Debye temperature, elastic constant C33, mean nearest-neighbour distance and longitudinal speed of sound in a set of crystals of three elements

This table covers Debye temperature, elastic constant C33, mean nearest-neighbour distance and longitudinal speed of sound for 7 crystals of three elements. The numbers come from calculations. They were run in UPET with PET-OMat-S.

\begin{tabular}{lrrrrr}
\hline
crystal & structure & elastic Debye temperature (K) & C33 (GPa) & mean nearest-neighbour distance (Å) & longitudinal speed of sound (km/s) \\
\hline
WSi4C5 & R3m & 734.1 & 495 & 1.9083 & 8.484 \\
TaNb3C4 & R-3m & 612.9 & 461 & 2.2406 & 7.394 \\
InAlN2 & R-3m & 635.2 & 422 & 2.1554 & 7.256 \\
Al2RhIr & P4/mmm & 419.9 & 310 & 2.6049 & 5.630 \\
Si3Sn2C & P3m1 & 366.1 & 160 & 2.2279 & 5.432 \\
CuAuSn2 & P-31m & 225.9 & 129 & 2.7373 & 3.479 \\
AlB2Sb3 & I-4m2 & 298.7 & 120 & 2.3879 & 4.749 \\
\hline
\end{tabular}

There is a trend here. Where the longitudinal speed of sound is higher, the elastic constant C33 is mostly higher as well. AlB2Sb3 and CuAuSn2 break this trend. AlB2Sb3 has the higher longitudinal speed of sound of the two, 4.749 km/s against 3.479 km/s. Yet its elastic constant C33 is lower: 120 GPa against 129 GPa. The top value of the elastic constant C33 belongs to WSi4C5: 495 GPa. The bottom value belongs to AlB2Sb3: 120 GPa.